### Maximum zone-centre phonon frequency without LO shift, minimum optical phonon frequency and volume per atom for a set of crystals of space group P-4m2

The table lists the maximum zone-centre phonon frequency without LO shift, minimum optical phonon frequency and volume per atom of 10 crystals of space group P-4m2, all calculated with PW91 in SIESTA 5.4.2.

```
crystal  max. phonon at Γ, no LO shift (cm⁻¹)  min. optical phonon at Γ (cm⁻¹)  volume per atom (Å³)
Cd2TeS                                 239.96                               39                 30.27
Mg2TeS                                 298.13                               78                 28.72
Ga2SbAs                                228.42                               63                 27.30
Zn2TeS                                 266.48                               64                 24.27
GaInP2                                 326.44                               81                 23.98
AlInP2                                 407.08                              100                 23.74
InAuP2                                 334.22                               66                 23.42
InBP2                                  630.13                              116                 18.46
B2AsN                                  839.40                              321                  9.76
B2PN                                   911.12                              412                  8.88
```

The largest volume per atom in the table, 30.27 Å³, was found for Cd2TeS. The smallest, 8.88 Å³, was found for B2PN. In most cases, a higher maximum zone-centre phonon frequency without LO shift went with a smaller volume per atom. Cd2TeS and Ga2SbAs went against this. With a maximum zone-centre phonon frequency without LO shift of 239.96 cm⁻¹, Cd2TeS exceeded Ga2SbAs, at 228.42 cm⁻¹, yet the volume per atom of Cd2TeS was 30.27 Å³ and thus larger than the 27.30 Å³ of Ga2SbAs. A mean volume per atom of 12.37 Å³ was found for the 3 crystals that contain boron, compared with 25.96 Å³ for the remaining ones. PW91 usually gives volumes slightly larger than measured, and so densities slightly too low.